Shortest interatomic distance, density and band gap across a set of crystals of three elements

Below are shortest interatomic distance, density and band gap for 8 crystals of three elements. Every value is a calculated result. The calculations used PBE and were run in the unnamed plane-wave code.

```
crystal,shortest distance (Å),density (g/cm³),band gap (eV)
TlBiS2 (R-3m),2.866,7.1,0.50
NaYS2 (R-3m),2.753,3.2,2.32
ZnSnN2 (Pna2_1),2.066,6.3,0.11
LiCrO2 (R-3m),2.010,4.2,1.15
CoPtO2 (R-3m),1.913,11.3,0.00
Mn3GeN (Pm-3m),1.882,7.8,0.00
Mg2OsH6 (Fm-3m),1.697,5.5,3.32
K2PtC2 (P-3m1),1.275,4.0,0.93
```

Knowing the band gap of a crystal in this table says little about its shortest interatomic distance. For TlBiS2, the shortest interatomic distance is 2.866 Å. No other crystal in the table reaches this value. At the other end, K2PtC2 has the smallest shortest interatomic distance, 1.275 Å.